**Calculated elastic constant C11, Grüneisen parameter and maximum zone-centre phonon frequency without LO shift for crystals that contain cadmium**

The numbers below are calculated, not measured. They give elastic constant C11, Grüneisen parameter and maximum zone-centre phonon frequency without LO shift for 6 crystals that contain cadmium, from PET-OMAD-S runs in UPET. The mean atomic mass only depends on the formula. It isn't one of the calculated values.

| crystal | mean atomic mass (u) | C11 (GPa) | Grüneisen parameter at 300 K | max. phonon at Γ, no LO shift (cm⁻¹) |
|---|---|---|---|---|
| Ga2CdS4 (I-4) | 54.30 | 59.4 | 0.53 | 354 |
| CdO (P4_2/mnm) | 64.20 | 95.0 | 0.03 | 476 |
| ZnCd3S4 (P-4m2) | 66.36 | 96.7 | 0.58 | 300 |
| MgCd2Te2Se (P3m1) | 97.22 | 62.9 | 0.39 | 245 |
| MgCd2Te3 (P3m1) | 105.32 | 58.2 | 0.57 | 251 |
| BaCd2Sb2 (P-3m1) | 121.13 | 72.2 | 0.83 | 137 |

In this set, maximum zone-centre phonon frequency without LO shift and elastic constant C11 look unrelated.